### Films with (100) faces that contain oxygen: electron affinity and minimum direct gap

Calculations with PBEsol+D3(BJ) in GPAW gave electron affinity and minimum direct gap for 7 films with (100) faces that contain oxygen. The results are listed below. Before these calculations, the structures had been relaxed with PBEsol.

```
crystal       crystal structure                     film  electron affinity (eV)  minimum direct gap (eV)
SiO2(100)                rutile                   10.5 Å                    3.90                      4.7
GeO2(100)              P4_12_12                    7.5 Å                    4.86                      2.7
AlGa3O6(100)                  –  12 Å, Al at the surface                    4.25                      2.6
Ga2O3(100)                    –  12 Å, Ga at the surface                    4.89                      2.2
Ga3InO6(100)                  –  12 Å, In at the surface                    4.62                      2.1
ZnSiO3(100)                C2/m                   11.8 Å                    4.90                      1.5
SnSiO4(100)              Pmn2_1                    7.4 Å                    5.90                      0.6
```

The electron affinity is largest for SnSiO4(100) (5.90 eV) and smallest for SiO2(100) (3.90 eV). A larger minimum direct gap mostly goes with a smaller electron affinity. GeO2(100) does not follow this. Its minimum direct gap is larger than that of AlGa3O6(100), 2.7 eV against 2.6 eV. Yet its electron affinity is larger: 4.86 eV against 4.25 eV.